We calculated the outward shift of the neighbours and maximum shift of a host atom of 16 point defects in crystals that contain aluminium with PBEsol, using VASP, and list them in the following table.

| crystal | crystal structure | defect | mean outward shift of neighbours (Å) | max. shift of a host atom (Å) |
|---|---|---|---|---|
| Al6SbAs5 | P31m | As vacancy (site 1 of 2), cell of 35 atoms | -0.27 | 0.69 |
| Al6CuRu5 | Cmmm | Ru vacancy (site 2 of 3), cell of 23 atoms | -0.02 | 0.03 |
| Ga3AlN4 | P-43m | Ga-on-Al antisite, cell of 32 atoms | 0.05 | 0.05 |
| NaAl3H6Se2O14 | R-3m | H vacancy, cell of 25 atoms | 0.18 | 0.21 |
| AlAg | Pm | Ag vacancy (site 4 of 4), cell of 31 atoms | -0.05 | 0.09 |
| Al3InSb4 | Amm2 | In vacancy, cell of 31 atoms | -0.44 | 0.50 |
| AlGaIn2Sb2As2 | Pmm2 | Al-on-In antisite, cell of 32 atoms | -0.13 | 0.13 |
| AlGa3In4N8 | P3m1 | In vacancy (site 2 of 4), cell of 47 atoms | 0.08 | 0.10 |
| AlGa5Sb5As | Pmm2 | Ga-on-Sb antisite (site 5 of 5), cell of 24 atoms | -0.13 | 0.14 |
| AlGaIn2O6 | R3 | Ga-on-In antisite (site 1 of 2), cell of 40 atoms | -0.11 | 0.16 |
| Al2GaSb2As | Imm2 | Al vacancy, cell of 29 atoms | -0.38 | 0.46 |
| GaAlN2 | P-4m2 | Al vacancy, cell of 31 atoms | 0.52 | 0.83 |
| Al4C3 | R-3m | Al vacancy (site 1 of 2), cell of 27 atoms | 0.12 | 0.14 |
| AlGaInAs3 | Cm | Al-on-Ga antisite (site 2 of 2), cell of 24 atoms | 0.00 | 0.01 |
| ScAlCu2O4 | P2/m | Al vacancy, cell of 31 atoms | 0.33 | 0.39 |
| Al | fcc | Al vacancy, cell of 26 atoms | -0.03 | 0.03 |

The Al vacancy in GaAlN2 has the largest outward shift of the neighbours (0.52 Å) and the In vacancy in Al3InSb4 the smallest outward shift of the neighbours (-0.44 Å). Compared across the table, outward shift of the neighbours and maximum shift of a host atom follow no evident pattern.